### Calculated change in volume per atom and maximum gap near the Fermi level of point defects in crystals that contain silicon

This page gives calculated change in volume per atom and maximum gap near the Fermi level for 6 point defects in crystals that contain silicon. The calculations were done in tblite at the GFN1-xTB level.

| crystal | crystal structure | defect | change in volume (%) | max. gap near the Fermi level (eV) |
|---|---|---|---|---|
| Si5SnC6 | R3 | P-doped, cell of 48 atoms | 2.3 | 2.67 |
| SiC | Cmc2_1 | N-doped, +2% biaxial strain in the (11-20) plane, cell of 32 atoms | −0.2 | 2.29 |
| Si4SnC5 | R3m | In-doped, cell of 40 atoms | 0.5 | 1.84 |
| Si7SnC8 | F-43m | In-doped, cell of 32 atoms | 2.0 | 1.77 |
| Si3Ge5 | P3m1 | As-doped, cell of 72 atoms | −0.3 | 0.24 |
| SiGe | Imm2 | As-doped, +1.2% biaxial strain in the (110) plane, cell of 32 atoms | −0.4 | 0.21 |

- In terms of change in volume per atom, As-doped SiGe sits at the low end with −0.4 % and P-doped Si5SnC6 at the high end with 2.3 %.
- On the whole, the maximum gap near the Fermi level and the change in volume per atom go up together: a larger maximum gap near the Fermi level tends to come with a larger change in volume per atom.
- The trend breaks for N-doped SiC and In-doped Si7SnC8. N-doped SiC has a maximum gap near the Fermi level of 2.29 eV and In-doped Si7SnC8 one of 1.77 eV, yet the change in volume per atom is −0.2 % for N-doped SiC and 2.0 % for In-doped Si7SnC8, so smaller for N-doped SiC.
- If we split the table, the 3 crystals that contain tin average 1.6 % in change in volume per atom, and the remaining ones −0.3 %.